Band gaps of crystals that contain oxygen

This table covers 13 crystals that contain oxygen. Its columns give the band gaps, computed with RPBE using GPAW. The atoms were not relaxed in these runs. That step had been done before, with PBE. The mean atomic mass needs no calculation of this kind. You can read it off the formula.

```
crystal     structure  band gap (eV)  mean atomic mass (u)
SiO2           P6_422          5.884                    20
GeO2             C2/c          3.520                    35
BaCaTi2O6      P4/mmm          1.845                    37
Ca2WMoO8          I-4          3.561                    41
SrMgTaAlO6      F-43m          2.083                    42
ZnGa4CdO8        C2/m          0.817                    42
Ba2ZrTiO6       Fm-3m          2.360                    51
Sr2ScBiO6      P4/mmm          0.000                    53
TeO2         P4_32_12          2.696                    53
YTaO4            C2/c          4.090                    56
YTaO4            P2/c          4.080                    56
CaHfSO2        P4/mmm          2.096                    57
HfO2           Pca2_1          4.435                    70
```

In the table, SiO2 has the largest band gap. That value is 5.884 eV. At the other end sits Sr2ScBiO6, with 0.000 eV. Put the mean atomic mass next to the band gap. No clear pattern shows up in this set.